# Results for crystals of three elements: maximum lasting d-shell moment and maximum instantaneous d-shell moment

Calculated values of maximum lasting d-shell moment and maximum instantaneous d-shell moment follow for 11 crystals of three elements. Method: PBEsol+DMFT. Program: w2dynamics 1.1.5 on the bands of Quantum ESPRESSO 7.5. Geometry relaxation was done with a different method, r2SCAN+rVV10, before these calculations. The DMFT results are for the paramagnetic state at 600 K. The mean atomic mass is not a calculated result. It follows from the formula.

```
crystal            max. lasting moment of a d shell (μB)  mean atomic mass (u)  max. instantaneous moment of a d shell (μB)
NiPtO4 (P-3m1)                                       0.2                  53.0                                          1.2
TiSnS4 (P2/m)                                        0.0                  49.1                                          1.4
ZrVSe4 (P2/m)                                        1.1                  76.3                                          2.0
CoH2O2 (P-3m1)                                       2.9                  18.6                                          2.9
Ga2Fe2S5 (P-3m1)                                     3.8                  45.7                                          3.8
Ga2Fe2Se5 (P-3m1)                                    3.8                  71.8                                          3.8
Ga2Fe2O5 (P-3m1)                                     3.9                  36.8                                          3.9
Ga2Fe2Te5 (P-3m1)                                    3.8                  98.8                                          3.9
LaFeO3 (P4mm)                                        4.6                  48.6                                          4.6
ScFeO3 (P4mm)                                        4.6                  29.8                                          4.7
BiFeO3 (P4mm)                                        4.7                  62.6                                          4.7
```

The maximum lasting d-shell moment of BiFeO3 is the largest in the set (4.7 μB). The maximum lasting d-shell moment of TiSnS4 is the smallest (0.0 μB). In most cases, a larger maximum lasting d-shell moment goes with a larger maximum instantaneous d-shell moment. The trend fails for NiPtO4 and TiSnS4. Of the two, NiPtO4 has the larger maximum lasting d-shell moment, at 0.2 μB against 0.0 μB. Yet its maximum instantaneous d-shell moment of 1.2 μB is smaller than the 1.4 μB of TiSnS4. Grouped by whether they contain iron: mean maximum lasting d-shell moment is 4.2 μB for the 7 that do and 1.1 μB for those that do not.